Crystals that contain nitrogen: calculated minimum direct gaps

The entries of the following table give the minimum direct gaps of 10 crystals that contain nitrogen, as computed with PBE0 in VASP 6.6.1. Before these calculations, the structures were relaxed with a different method, PBE. The mean atomic mass given in the table is not a calculated result but follows directly from the chemical formula.

\begin{tabular}{lrrr}
\hline
crystal & structure & minimum direct gap (eV) & mean atomic mass (u) \\
\hline
AlBN2 & P3m1 & 7.10 & 16 \\
AlGaB2N4 & Pm & 6.16 & 22 \\
Mg3Al2N4 & C2/c & 4.61 & 20 \\
ZrSi4GeN8 & I-4 & 4.39 & 28 \\
YAlB2N4 & Pm & 3.17 & 24 \\
Al2InBN4 & Pmm2 & 2.60 & 29 \\
YScN2 & P3m1 & 2.41 & 40 \\
Sc2GaInN4 & Cmmm & 2.23 & 41 \\
MgSnN2 & P3m1 & 1.33 & 43 \\
Na4BrN & P-6m2 & 0.64 & 31 \\
\hline
\end{tabular}

The mean atomic mass and the minimum direct gap broadly move in opposite directions. Where the mean atomic mass is higher, the minimum direct gap is usually smaller. Comparing Sc2GaInN4 with Na4BrN shows a departure from the tendency: Sc2GaInN4 has the higher mean atomic mass (41 u versus 31 u) but the larger minimum direct gap (2.23 eV versus 0.64 eV). Separating the table into the 5 crystals that contain aluminium and the rest gives mean values of the minimum direct gap of 4.73 eV and 2.20 eV respectively. At 7.10 eV, the minimum direct gap of AlBN2 is largest among these crystals, and at 0.64 eV, that of Na4BrN is smallest.